Using VASP 6.6.1, I obtained the defect formation energy and gap between filled and empty levels of 10 silicon vacancies at the PBEsol level. These calculated values are listed in the table.

| crystal | crystal structure | defect | defect formation energy (eV) | gap between filled and empty levels (eV) |
|---|---|---|---|---|
| Si2GeSn3N8 | Imm2 | Si vacancy, cell of 27 atoms | 6.91 | 1.563 |
| SiGeO4 | Pc | Si vacancy, cell of 23 atoms | 14.94 | 1.157 |
| SiO2 | P1 | Si vacancy (site 3 of 4), cell of 23 atoms | 14.40 | 0.295 |
| Si3GeO8 | P-4 | Si vacancy (site 2 of 2), cell of 23 atoms | 16.71 | 0.210 |
| Si4SnC5 | P3m1 | Si vacancy (site 2 of 4), cell of 39 atoms | 6.95 | 0.024 |
| TiPtSi | Pnma | Si vacancy, cell of 23 atoms | 3.21 | 0.000 |
| BaSi6N8O | Imm2 | Si vacancy (next to 3 N and 1 O), cell of 31 atoms | 11.77 | 0.000 |
| Si13Sn | R3m | Si vacancy (site 12 of 13), cell of 41 atoms | 3.26 | 0.000 |
| ScInSi2O7 | C2 | Si vacancy, cell of 32 atoms | 15.44 | 0.000 |
| MgZnSiO4 | Imma | Si vacancy, cell of 27 atoms | 13.93 | 0.000 |

With defect formation energies of 6.91 eV and 6.95 eV, the Si vacancy in Si2GeSn3N8 and the Si vacancy in Si4SnC5 are almost alike in this respect. Their gaps between filled and empty levels, however, are distinctly different: 1.563 eV and 0.024 eV. The defect formation energy and the gap between filled and empty levels show no consistent relation across these crystals. Of the crystals in the table, 3 contain germanium. Their gap between filled and empty levels averages 0.977 eV, against 0.046 eV for all others.

All defects are neutral, and their energies refer to atoms exchanged with the pure elements.